Worked example: the densities of crystals of space group I4_1/amd

Here we look at 13 crystals of space group I4_1/amd. Their densities, as listed below, are results of calculations with MACE-MPA-0, performed in MACE 0.3.16. The mean atomic mass is included for comparison. It is fixed by the formula and is not a computed result.

| crystal | density (g/cm³) | mean atomic mass (u) |
|---|---|---|
| AlAg | 6.704 | 67 |
| NaYO2 | 4.247 | 36 |
| NaLaO2 | 4.851 | 48 |
| TiB2 | 4.569 | 23 |
| CeO2 | 5.217 | 57 |
| TiV | 5.506 | 49 |
| V2N | 6.018 | 39 |
| HfGeO4 | 7.355 | 53 |
| NaScO2 | 3.543 | 25 |
| FeCu | 8.306 | 60 |
| ZnCdO2 | 7.286 | 52 |
| BaLi2O2 | 3.737 | 37 |
| CaAg2O2 | 5.928 | 58 |

There is a general tendency for the mean atomic mass to be higher where the density is higher. Not every crystal fits this picture. For V2N the density is 6.018 g/cm³, which is higher than the 5.217 g/cm³ of CeO2, but for CeO2 the mean atomic mass is 57 u, and that of V2N, 39 u, is lower.

Why is CeO2 less dense than V2N when its atoms are heavier? Its atoms take up more room (18.3 Å³ against 10.7 Å³), and since density is the mean atomic mass divided by the volume per atom, this is enough to give CeO2 the lower density. Although V2N and CaAg2O2 have almost equal density, 6.018 g/cm³ and 5.928 g/cm³, their values of mean atomic mass are clearly different, 39 u and 58 u.